**Table of mean nearest-neighbour distance and density for crystals that contain indium**

For 8 crystals that contain indium, the table gives the mean nearest-neighbour distance and density as calculated in GPAW at the PBE level. The mean atomic mass is not a calculated result. It follows directly from the formula.

| crystal | structure | mean nearest-neighbour distance (Å) | density (g/cm³) | mean atomic mass (u) |
|---|---|---|---|---|
| InHCl2 | P4/mmm | 2.2277 | 3.113 | 46.68 |
| Li4GaIn3Se8 | R3m | 2.4911 | 4.234 | 67.11 |
| CuInS2 | P3m1 | 2.3769 | 4.582 | 60.62 |
| CaIn2As2 | P6_3/mmc | 2.7922 | 5.053 | 83.91 |
| LiMg2In2Ni3 | P-4m2 | 2.6930 | 6.250 | 57.66 |
| BaSrIn6 | Fm-3m | 3.4953 | 6.282 | 114.23 |
| CrInO3 | R3c | 2.0206 | 6.323 | 42.96 |
| In2O3 | R3m | 2.1473 | 6.646 | 55.53 |

The density does not follow the mean nearest-neighbour distance in any clear way here. Of all entries, In2O3 has the highest density (6.646 g/cm³) and InHCl2 the lowest density (3.113 g/cm³).